The table lists 12 crystals of two elements with their maximum atomic spin moments, calculated with PBEsol in CP2K. The mean atomic mass needs no calculation beyond the formula itself.

| crystal | structure | max. spin moment of an atom (μB) | mean atomic mass (u) |
|---|---|---|---|
| FeSb2 | Pnnm | 1.3 | 99.79 |
| FeSn2 | I4/mcm | 1.9 | 97.75 |
| MnTe | NiAs type | 4.2 | 91.27 |
| MnTe | I-4m2 | 4.6 | 91.27 |
| MnSb | NiAs type | 3.4 | 88.35 |
| CoAg | WC type | 1.9 | 83.40 |
| YCo5 | P6/mmm | 1.5 | 63.93 |
| CoCu | Cmmm | 1.7 | 61.24 |
| MnCu2 | Immm | 3.8 | 60.68 |
| Ni2Cu | I4/mmm | 0.5 | 60.31 |
| FeCo6 | R-3 | 2.5 | 58.49 |
| MnCo3 | P4/mmm | 3.2 | 57.93 |

Of all entries, MnTe (I-4m2) has the largest maximum atomic spin moment (4.6 μB) and Ni2Cu has the smallest (0.5 μB). Knowing the mean atomic mass of a crystal in this table says little about its maximum atomic spin moment. The 5 crystals that contain manganese have a mean maximum atomic spin moment of 3.8 μB, the others one of 1.6 μB. MnCu2 and Ni2Cu have nearly the same mean atomic mass, 60.68 u and 60.31 u, but clearly different maximum atomic spin moments, 3.8 μB and 0.5 μB.